Point defects in crystals that contain tin: gap between filled and empty levels, maximum atomic spin moment and distance to the site's neighbours

Calculations with r2SCAN+rVV10 in VASP 6.6.1 gave the gap between filled and empty levels, maximum atomic spin moment and distance to the site's neighbours of 6 point defects in crystals that contain tin, which are collected in the table.

| crystal | crystal structure | defect | gap between filled and empty levels (eV) | max. spin moment of an atom (μB) | mean distance to neighbours (Å) |
|---|---|---|---|---|---|
| HfSnO4 | I4_1md | 12.5% N | 1.3 | 0.6 | 2.138 |
| HfSnS4 | P-3m1 | Fe-doped, cell of 24 atoms | 0.0 | 2.2 | 2.386 |
| SnS2 | CdI2 type | Ru-doped, cell of 27 atoms | 0.0 | 1.3 | 2.401 |
| GeSnSe2 | Pmn2_1 | 25% Al | 0.4 | 0.2 | 2.454 |
| HfPt2SnSe8 | P2/m | Fe-doped, cell of 24 atoms | 0.0 | 2.5 | 2.510 |
| SnPS3 | Pc | 25% Al | 0.8 | 0.3 | 2.953 |

A larger gap between filled and empty levels mostly goes together with a smaller maximum atomic spin moment in this table. Against the tendency, HfSnO4 with 12.5% N shows a larger gap between filled and empty levels than GeSnSe2 with 25% Al (1.3 eV against 0.4 eV) together with a larger maximum atomic spin moment (0.6 μB against 0.2 μB).